### Minimum optical phonon frequency, mean nearest-neighbour distance and maximum zone-centre phonon frequency without LO shift across crystals that contain hafnium

This section reports the minimum optical phonon frequency, mean nearest-neighbour distance and maximum zone-centre phonon frequency without LO shift of 7 crystals that contain hafnium. The values were computed at the PET-OMat-S level using UPET 0.3.1. The mean atomic mass requires no calculation of the crystal. It is fixed by the composition.

| crystal | min. optical phonon at Γ (cm⁻¹) | mean atomic mass (u) | mean nearest-neighbour distance (Å) | max. phonon at Γ, no LO shift (cm⁻¹) |
|---|---|---|---|---|
| HfCoPtSi2 (Cmme) | 54 | 97.73 | 2.41 | 540.9 |
| HfS2 (Fd-3m) | 44 | 80.87 | 2.55 | 326.5 |
| Hf2Si2Ge3C (Amm2) | -71 | 80.38 | 2.21 | 754.6 |
| HfTiS4 (Pc) | 78 | 59.10 | 2.45 | 373.5 |
| HfV2CN2 (I4/mmm) | 57 | 53.40 | 2.05 | 653.7 |
| HfTiO4 (Pc) | 121 | 48.39 | 1.93 | 757.7 |
| HfNbVO6 (Cm) | -89 | 46.48 | 2.00 | 773.1 |

In general, the maximum zone-centre phonon frequency without LO shift falls as the mean nearest-neighbour distance rises, though not in every case. The tendency does not hold for Hf2Si2Ge3C and HfV2CN2. Of the two, Hf2Si2Ge3C has the larger mean nearest-neighbour distance, at 2.21 Å compared with 2.05 Å. Its maximum zone-centre phonon frequency without LO shift, however, is higher: 754.6 cm⁻¹ compared with 653.7 cm⁻¹. The maximum zone-centre phonon frequency without LO shift ranges from 326.5 cm⁻¹ for HfS2 to 773.1 cm⁻¹ for HfNbVO6. The table lists imaginary phonon frequencies as negative numbers. Wherever such a value appears, the structure is unstable in the form considered.